## Calculated mean nearest-neighbour distance, elastic constant C12, elastic constant C11 and Debye temperature for crystals of space group P4/mmm

The table lists 14 crystals of space group P4/mmm with their mean nearest-neighbour distance, elastic constant C12, elastic constant C11 and Debye temperature. I calculated all values with PET-OMAD-S in UPET 0.3.1.

| crystal | mean nearest-neighbour distance (Å) | C12 (GPa) | C11 (GPa) | elastic Debye temperature (K) |
|---|---|---|---|---|
| Cd3SnTe4 | 3.001 | 45.3 | 76 | 193 |
| Ge2Sn2TeSe3 | 2.924 | 4.9 | 133 | 222 |
| GaPt6Sb | 2.761 | 184.5 | 266 | 233 |
| NaSc2AgTe4 | 2.916 | 16.8 | 112 | 233 |
| MgHgS2 | 2.666 | 52.9 | 125 | 288 |
| TaMo3 | 2.729 | 160.6 | 398 | 348 |
| CaMg2BiN | 2.435 | 57.4 | 128 | 388 |
| Ta2Al5Ag | 2.745 | 131.3 | 209 | 401 |
| Na2Mg3P2S | 2.614 | 35.1 | 93 | 442 |
| NbAl2Ru3 | 2.615 | 149.2 | 377 | 495 |
| NbCo2Rh | 2.598 | 189.2 | 364 | 516 |
| WMoSi4 | 2.592 | 115.1 | 382 | 621 |
| ZrAlC2 | 2.222 | 117.0 | 385 | 664 |
| TiNbC2 | 2.185 | 194.2 | 465 | 746 |

Cd3SnTe4 has the largest mean nearest-neighbour distance here (3.001 Å), while TiNbC2 has the smallest (2.185 Å). As a rule, the Debye temperature is lower where the mean nearest-neighbour distance is larger, with some exceptions. I note an exception in NbAl2Ru3 and CaMg2BiN. The mean nearest-neighbour distance is 2.615 Å for NbAl2Ru3 and 2.435 Å for CaMg2BiN, and the Debye temperature is 495 K and 388 K, so the Debye temperature of NbAl2Ru3 is higher.